**Calculated surface energy, mean nearest-neighbour distance and work function for films with (010) faces**

The table below holds calculated values of surface energy, mean nearest-neighbour distance and work function for 9 films with (010) faces. All of them come from PBE runs in Quantum ESPRESSO 7.5.

| crystal | crystal structure | film | surface energy (J/m²) | mean nearest-neighbour distance (Å) | work function (eV) |
|---|---|---|---|---|---|
| TiSiGe(010) | Imm2 | 5.2 Å | 1.57 | 2.652 | 4.21 |
| NbAs2(010) | C2/m | 5.1 Å | 1.57 | 2.606 | 4.40 |
| HfSi(010) | Pnma | 5.7 Å | 1.80 | 2.542 | 3.81 |
| CoCu3Ag(010) | Imm2 | 3.7 Å | 1.40 | 2.523 | 4.56 |
| FeCo(010) | Cmmm | 8.1 Å | 2.27 | 2.415 | 4.89 |
| Ag2PdO2(010) | Immm | 4.6 Å | 0.72 | 2.153 | 5.03 |
| ZrTiNbN3(010) | Imm2 | 8.9 Å | 1.29 | 2.144 | 2.65 |
| TaWO4(010) | Cmmm | 10.7 Å | 1.38 | 1.985 | 4.61 |
| YCoC2(010) | Amm2 | 6.8 Å | 2.34 | 1.794 | 4.08 |

The table reveals no clear link between the work function and the surface energy. ZrTiNbN3(010) shows the smallest work function, 2.65 eV, and Ag2PdO2(010) the largest, 5.03 eV.